# Calculated Young's modulus, elastic constant C12 and elastic constant C11 of crystals of three elements

This table holds the Young's modulus, elastic constant C12 and elastic constant C11 that I calculated for 6 crystals of three elements. The calculations were done with revPBE in GPAW 26.7.0.

| crystal | Young's modulus (GPa) | C12 (GPa) | C11 (GPa) |
|---|---|---|---|
| VAlFe2 (Heusler) | 333 | 120 | 387.5 |
| YNiBi (half-Heusler) | 117 | 36 | 155.3 |
| Al2SbAs (P3m1) | 80 | 34 | 99.9 |
| LiZnP (half-Heusler) | 115 | 31 | 120.5 |
| LiZnAs (half-Heusler) | 92 | 28 | 96.5 |
| LiInTe2 (P-4m2) | 28 | 9 | 47.6 |

As a rule, the elastic constant C11 is higher where the Young's modulus is higher, though not in every case. LiZnAs and Al2SbAs are an exception. LiZnAs has the higher Young's modulus (92 GPa against 80 GPa). Yet its elastic constant C11 is lower, at 96.5 GPa against 99.9 GPa. I find the highest Young's modulus for VAlFe2 (333 GPa) and the lowest for LiInTe2 (28 GPa).